Calculation of electron affinity and ionisation energy for single layers

Calculated values of the electron affinity and ionisation energy are reported here for 8 single layers. All calculations were carried out in SIESTA at the revPBE level.

```
crystal  electron affinity (eV)  ionisation energy (eV)
ZrIN                        4.3                   4.982
ZrBrN                       4.5                   6.108
Ge2AsP                      3.7                   5.316
AlB3N4                      1.2                   5.627
CoCl2                       5.9                   6.276
AlN                         2.2                   5.374
WMoS4                       4.1                   5.666
V2O5                        6.9                   8.504
```

A tendency is seen for the ionisation energy to rise with the electron affinity: a larger electron affinity mostly goes with a higher ionisation energy. Against the trend, a larger electron affinity is found for ZrIN than for AlB3N4 (4.3 eV and 1.2 eV), whereas the ionisation energy of ZrIN is lower: 4.982 eV, compared with 5.627 eV. For the 4 entries that contain nitrogen, the mean electron affinity comes to 3.0 eV. The other entries give a mean of 5.2 eV. The electron affinity ranges from 1.2 eV for AlB3N4 to 6.9 eV for V2O5.